Here we compare 10 crystals that contain cerium by their density, volume per atom and maximum zone-centre phonon frequency without LO shift. Every value comes from a PBEsol calculation in GPAW 26.7.0.

```
crystal   structure  density (g/cm³)  volume per atom (Å³)  max. phonon at Γ, no LO shift (cm⁻¹)
CeB6          Pm-3m              5.0                 9.780                                  1339
CeMg      CsCl type              5.1                26.523                                   227
CeS       rock salt              6.5                22.011                                   292
LaCeO3         P3m1              7.0                15.460                                   409
CeCo2Si2     I4/mmm              7.1                14.730                                   391
CeO2       fluorite              7.2                13.157                                   436
CeTe      rock salt              7.4                30.238                                   167
CeRu2Si2     I4/mmm              8.0                16.602                                   397
CeO       rock salt              8.7                14.891                                   377
CePt      CsCl type             12.9                21.645                                   100
```

- Sort the crystals by maximum zone-centre phonon frequency without LO shift, and their volumes per atom mostly run the other way.
- With a maximum zone-centre phonon frequency without LO shift of 227 cm⁻¹, CeMg outranks CePt at 100 cm⁻¹. Its volume per atom, however, comes out larger: 26.523 Å³ for CeMg against 21.645 Å³ for CePt.
- Among the crystals, 3 contain oxygen. Their mean volume per atom is 14.503 Å³, against 20.218 Å³ for all the others.
- No crystal here has a volume per atom above that of CeTe, 30.238 Å³, and none falls below that of CeB6, 9.780 Å³.